# Band gaps for crystals of space group P6_3/mmc

The following values are calculated, not measured: band gaps for 8 crystals of space group P6_3/mmc, obtained with HSE06 in the unnamed plane-wave code. Before these calculations, the structures were relaxed with a different method, LDA. Note that the mean atomic mass column comes from the chemical formula, not from the calculations.

\begin{tabular}{lrr}
\hline
crystal & mean atomic mass (u) & band gap (eV) \\
\hline
MnMoN2 & 44.73 & 0.000 \\
VMoN2 & 43.73 & 0.000 \\
LiInO2 & 38.44 & 3.442 \\
NiO & 37.35 & 0.000 \\
MgMoN2 & 37.07 & 1.569 \\
LiGaO2 & 27.17 & 4.511 \\
LiScO2 & 20.97 & 5.452 \\
LiAlO2 & 16.48 & 5.726 \\
\hline
\end{tabular}

The band gap falls at every step of the series LiAlO2 5.726 eV, LiGaO2 4.511 eV, LiInO2 3.442 eV, in which one element descends its group. There is a general tendency for the mean atomic mass to be lower in crystals whose band gap is larger, with some departures.

One departure from the trend: LiInO2 has a larger band gap than NiO (3.442 eV versus 0.000 eV), while its mean atomic mass is higher (38.44 u versus 37.35 u). A mean band gap of 4.783 eV is found for the 4 crystals that contain lithium, compared with 0.392 eV for the remainder.